## Table of ionisation energy, minimum direct gap and electron affinity for films that contain nitrogen

The table covers 14 films that contain nitrogen. Their ionisation energy, minimum direct gap and electron affinity were obtained from calculations with PBE in GPAW. Geometries were taken from a prior relaxation with r2SCAN.

```
crystal,crystal structure,film,ionisation energy (eV),minimum direct gap (eV),electron affinity (eV)
NaCNO(11-20),R3m,6.9 Å,6.20,4.74,1.5
NaNO2(110),Imm2,6.1 Å,5.69,2.75,2.9
AlN(110),zinc blende,7.7 Å,5.41,2.73,3.0
AlGa2N3(100),Imm2,9.5 Å,5.70,2.14,3.7
TaNO(001),P2_1/c,10.3 Å,6.95,1.82,5.1
ScN(110),zinc blende,8.6 Å,3.54,1.73,2.1
GaN(110),zinc blende,11.1 Å,5.71,1.67,4.1
AlGa3P2N2(010),Cm,8.8 Å,5.33,1.56,3.9
Al3AsPN(11-20),P3m1,7.3 Å,5.15,1.31,3.8
InAlN2(100),Pna2_1,8.6 Å,5.24,1.18,4.2
InN(10-10),wurtzite,6.2 Å,5.19,0.73,4.5
BN(110),zinc blende,3.8 Å,6.05,0.65,5.6
Sn3N4(0001),P6_3/m,6.9 Å,5.05,0.22,4.8
SiGeSnN4(010),P2_1/m,7.9 Å,5.49,0.22,5.3
```

Electron affinity and minimum direct gap mostly move in opposite directions in this set. TaNO(001) and Al3AsPN(11-20) do not follow this: TaNO(001) has the larger electron affinity (5.1 eV against 3.8 eV), but its minimum direct gap is larger (1.82 eV against 1.31 eV). BN(110) marks the upper end of the electron affinity range with 5.6 eV, and NaCNO(11-20) the lower end with 1.5 eV.